**Crystals of two elements: net spin moments per atom**

In this experiment 19 crystals of two elements were calculated with r2SCAN in GPAW, and their net spin moments per atom are set out below. Before these calculations, all structures were relaxed with PBEsol. Only the mean atomic mass is not a computed value. It is given by the formula of each crystal.

| crystal | structure | net moment per atom (μB) | mean atomic mass (u) |
|---|---|---|---|
| FeAs | Pnma | 0.000 | 65.4 |
| FeAg3 | Cu3Au type | 0.778 | 94.9 |
| YFe5 | P6/mmm | 1.886 | 61.4 |
| FePt | CsCl type | 1.783 | 125.5 |
| FeAg | P4/mmm | 1.501 | 81.9 |
| MnP | Pnma | 0.750 | 43.0 |
| CrAu4 | C2/m | 0.000 | 168.0 |
| FeNi | CsCl type | 1.893 | 57.3 |
| FeNi | WC type | 1.712 | 57.3 |
| VO2 | fluorite | 0.333 | 27.6 |
| CrPt | P4/mmm | 1.342 | 123.5 |
| Fe3Sn | P6_3/mmc | 1.890 | 71.6 |
| Ru3Si | Fm-3m | 0.719 | 82.8 |
| MnGa4 | Im-3m | 0.000 | 66.8 |
| CoNi | P4/mmm | 1.279 | 58.8 |
| NiRh2 | P-3m1 | 0.481 | 88.2 |
| FePd | CsCl type | 1.782 | 81.1 |
| Ni2Au | I4/mmm | 0.436 | 104.8 |
| MnSb | NiAs type | 1.653 | 88.3 |

Whether the mean atomic mass is high or low tells little about the net spin moment per atom of these crystals. Substituting one element down its group changes the net spin moment per atom irregularly: FeNi (CsCl type) 1.893 μB, FePd 1.782 μB, FePt 1.783 μB.